I've put the density and volume per atom of 7 crystals that contain lanthanum into the table below. The figures come from PET-OMat-S calculations run in UPET. The mean atomic mass follows from the formula alone and needs no calculation of this kind.

| crystal | density (g/cm³) | mean atomic mass (u) | volume per atom (Å³) |
|---|---|---|---|
| LaAl3C3 (P6_3/mmc) | 4.47 | 37 | 13.577 |
| La2AlFeO6 (R-3) | 6.58 | 46 | 11.532 |
| La2Nb2O9 (C2/m) | 5.09 | 47 | 15.249 |
| LaNi2B2C (I4/mmm) | 6.85 | 48 | 11.708 |
| LaYRu6Si4 (Pmmm) | 7.92 | 79 | 16.535 |
| La2Mg3Cd5 (Amm2) | 5.73 | 91 | 26.450 |
| LaSmPt2Rh2 (Imm2) | 12.72 | 148 | 19.259 |

Of all the crystals here, La2Mg3Cd5 has the largest volume per atom (26.450 Å³) and La2AlFeO6 the smallest (11.532 Å³). On the whole, crystals with a higher mean atomic mass also have a larger volume per atom, though not without exceptions. There are exceptions, such as La2AlFeO6 compared with LaAl3C3. The mean atomic mass is higher for La2AlFeO6, at 46 u rather than 37 u, and yet the volume per atom is smaller, at 11.532 Å³ rather than 13.577 Å³.